The table lists the effective hole mass, transverse speed of sound, elastic constant C44 and maximum zone-centre phonon frequency without LO shift of 7 crystals that contain lutetium, calculated with PBEsol in VASP.

| crystal | structure | hole mass (mₑ) | transverse speed of sound (km/s) | C44 (GPa) | max. phonon at Γ, no LO shift (cm⁻¹) |
|---|---|---|---|---|---|
| LuZnAgP2 | P3m1 | 0.16 | 2.459 | 36 | 306.93 |
| Lu2InN3 | P-3m1 | 0.40 | 3.192 | 92 | 578.97 |
| LuScO3 | R3m | 0.93 | 3.025 | 69 | 623.67 |
| LuAl3O6 | R3 | 2.38 | 4.199 | 104 | 730.83 |
| LaLuAl2O6 | Fm-3m | 0.77 | 4.377 | 155 | 833.48 |
| LuAsO4 | I4_1/amd | 2.62 | 3.058 | 69 | 867.37 |
| Lu2ScAlO6 | P4/mmm | 0.83 | 3.733 | 83 | 887.54 |

On the whole, the elastic constant C44 is higher where the transverse speed of sound is higher, although the tendency is not strict. An exception is seen for Lu2ScAlO6 and Lu2InN3: Lu2ScAlO6 has the higher transverse speed of sound of the two (3.733 km/s against 3.192 km/s), yet its elastic constant C44 is lower (83 GPa against 92 GPa).

Of the crystals listed, LaLuAl2O6 has the highest transverse speed of sound, at 4.377 km/s, and LuZnAgP2 the lowest, at 2.459 km/s. Among the 3 crystals that contain aluminium, the transverse speed of sound averages 4.103 km/s, against 2.933 km/s among the others. Whether each of these crystals can actually be made is not established by such calculations, and some exist only on paper.